# Films that contain nitrogen: calculated mean nearest-neighbour distance and surface energy

We calculate the mean nearest-neighbour distance and surface energy of 20 films that contain nitrogen with PET-OMat-S, using UPET, and collect the results in the table below.

```
crystal         crystal structure    film  mean nearest-neighbour distance (Å)  surface energy (J/m²)
VWN2(100)                    Imm2   4.2 Å                               2.0253                   2.70
TaNbN2(100)                  Amm2  13.3 Å                               2.1788                   2.67
ZrHf3N4(010)                 C2/m   4.8 Å                               2.2015                   2.44
HfTi2NbN4(010)               C2/m   6.1 Å                               2.0172                   2.39
Zr3N2(0001)                  R-3c   7.9 Å                               2.1556                   2.18
TaWN2(100)                   Imm2   7.2 Å                               2.1310                   2.17
Ge3N4(0001)                P6_3/m   7.8 Å                               1.8102                   1.95
MoN(11-20)               P6_3/mmc   5.7 Å                               2.0728                   1.92
SiGeN2O(100)                 P2_1  19.3 Å                               1.6987                   1.67
Mg2SiSnN4(100)                I-4   4.7 Å                               1.9053                   1.51
NbMoN2(11-20)               P-6m2   8.8 Å                               2.0961                   1.45
ScAlN2(11-20)                 R3m   6.5 Å                               1.9036                   1.42
ScGaN2(11-20)                P3m1  10.1 Å                               1.9633                   1.27
ScN(001)                rock salt  15.8 Å                               2.2193                   1.16
ZrHf4N5(010)                 Immm   6.8 Å                               2.2272                   1.11
Y2ScInN4(100)              I4/mmm   7.2 Å                               2.2768                   0.85
Ca2N(11-20)                  R-3m   5.3 Å                               2.2378                   0.74
Sr3CrN3(0001)              P6_3/m  13.1 Å                               2.1061                   0.47
In3P2N(11-20)                P3m1   7.9 Å                               2.3432                   0.46
AlBSbN(11-20)                P3m1   3.4 Å                               1.7321                   0.17
```

Knowing the mean nearest-neighbour distance of a crystal here tells you little about its surface energy. TaWN2(100) (2.1310 Å) and Sr3CrN3(0001) (2.1061 Å) hardly differ in mean nearest-neighbour distance. Their surface energy values, 2.17 J/m² and 0.47 J/m², differ clearly. Of all entries, In3P2N(11-20) shows the largest mean nearest-neighbour distance (2.3432 Å) and SiGeN2O(100) the smallest (1.6987 Å).